# Computed distance to the site's neighbours and change in volume per atom for point defects in crystals that contain tellurium

You'll find 10 point defects in crystals that contain tellurium listed below together with their distance to the site's neighbours and change in volume per atom, each calculated with PBEsol using VASP 6.6.1.

| crystal | crystal structure | defect | mean distance to neighbours (Å) | change in volume (%) |
|---|---|---|---|---|
| Mg3Te2S | P3m1 | As-doped, cell of 24 atoms | 2.5803 | -2.082 |
| PtSnTe2S2 | Cm | As-doped, cell of 24 atoms | 2.6427 | -1.990 |
| HgCdTe2 | P-4m2 | Li-doped, cell of 32 atoms | 2.6986 | -1.433 |
| SnPb4Te5 | R-3m | 8.33% In | 3.1445 | -0.816 |
| ReMoTe2S2 | Imm2 | Br-doped, cell of 24 atoms | 2.7307 | -0.749 |
| Hg4Te3Se | P-43m | 8.33% Sb | 2.7116 | -0.454 |
| HgZnTe2 | P-4m2 | 12.5% Bi | 2.7321 | 0.450 |
| Ni3TeO6 | R3 | Ga-doped, cell of 40 atoms | 2.0218 | 0.902 |
| Te4Se5 | P1 | 6.25% I | 2.9092 | 1.215 |
| Li2ZrTeO6 | R3 | Zn-doped, cell of 40 atoms | 1.9893 | 1.717 |

As far as this table goes, knowing the change in volume per atom of a crystal tells you little about its distance to the site's neighbours. The 3 crystals that contain sulfur have a mean change in volume per atom of -1.607 %, compared with 0.226 % for the rest.